## A look at maximum gap near the Fermi level and maximum shift of a host atom in indium vacancies

Here are 17 indium vacancies, each with its maximum gap near the Fermi level and maximum shift of a host atom. The numbers come from calculations with PBEsol, run in VASP 6.6.1.

<table>
<tr><th>crystal</th><th>crystal structure</th><th>defect</th><th>max. gap near the Fermi level (eV)</th><th>max. shift of a host atom (Å)</th></tr>
<tr><td>AlGaIn2N4</td><td>Pc</td><td>In vacancy (site 2 of 2), cell of 31 atoms</td><td>0.5</td><td>0.785</td></tr>
<tr><td>In7As2P5</td><td>C2</td><td>In vacancy (site 2 of 4), cell of 27 atoms</td><td>0.2</td><td>0.550</td></tr>
<tr><td>Al5In3Sb8</td><td>Pm</td><td>In vacancy (site 3 of 3), cell of 31 atoms</td><td>0.5</td><td>0.511</td></tr>
<tr><td>GaInP2</td><td>P3m1</td><td>In vacancy, cell of 35 atoms</td><td>0.6</td><td>0.454</td></tr>
<tr><td>GaIn3O6</td><td>R3</td><td>In vacancy (site 2 of 3), cell of 39 atoms</td><td>1.1</td><td>0.345</td></tr>
<tr><td>AlIn3O6</td><td>R3</td><td>In vacancy (site 3 of 3), cell of 39 atoms</td><td>1.6</td><td>0.330</td></tr>
<tr><td>Al2In3SbP4</td><td>Cm</td><td>In vacancy (next to 4 P), cell of 29 atoms</td><td>0.5</td><td>0.318</td></tr>
<tr><td>InCuO2</td><td>R-3m</td><td>In vacancy, cell of 27 atoms</td><td>1.0</td><td>0.255</td></tr>
<tr><td>AlGaIn2O6</td><td>R3</td><td>In vacancy (site 1 of 2), cell of 39 atoms</td><td>2.1</td><td>0.210</td></tr>
<tr><td>AlInCu2O4</td><td>R-3m</td><td>In vacancy, cell of 31 atoms</td><td>1.2</td><td>0.203</td></tr>
<tr><td>ScAl2InN4</td><td>P3m1</td><td>In vacancy, cell of 31 atoms</td><td>0.9</td><td>0.186</td></tr>
<tr><td>ScInN2</td><td>Pmm2</td><td>In vacancy (site 3 of 3), cell of 23 atoms</td><td>1.4</td><td>0.169</td></tr>
<tr><td>Al2GaInN4</td><td>Pm</td><td>In vacancy, cell of 31 atoms</td><td>1.3</td><td>0.156</td></tr>
<tr><td>YSc2InN4</td><td>P2/m</td><td>In vacancy, cell of 31 atoms</td><td>0.8</td><td>0.135</td></tr>
<tr><td>Al3GaIn2N6</td><td>Cm</td><td>In vacancy (site 2 of 2), cell of 35 atoms</td><td>1.0</td><td>0.125</td></tr>
<tr><td>Sc3Al3GaIn4BN12</td><td>P3</td><td>In vacancy (site 3 of 4), cell of 23 atoms</td><td>0.6</td><td>0.119</td></tr>
<tr><td>Ga2InN3</td><td>I-4m2</td><td>In vacancy, cell of 29 atoms</td><td>0.4</td><td>0.109</td></tr>
</table>

Of all the crystals here, the In vacancy in AlGaIn2O6 has the largest maximum gap near the Fermi level, at 2.1 eV. The In vacancy in In7As2P5 has the smallest, at 0.2 eV. Sorting the crystals by maximum shift of a host atom does not sort them by maximum gap near the Fermi level in any recognisable way. The mean maximum gap near the Fermi level comes to 1.4 eV for the 5 crystals that contain oxygen. It comes to 0.7 eV for all the others.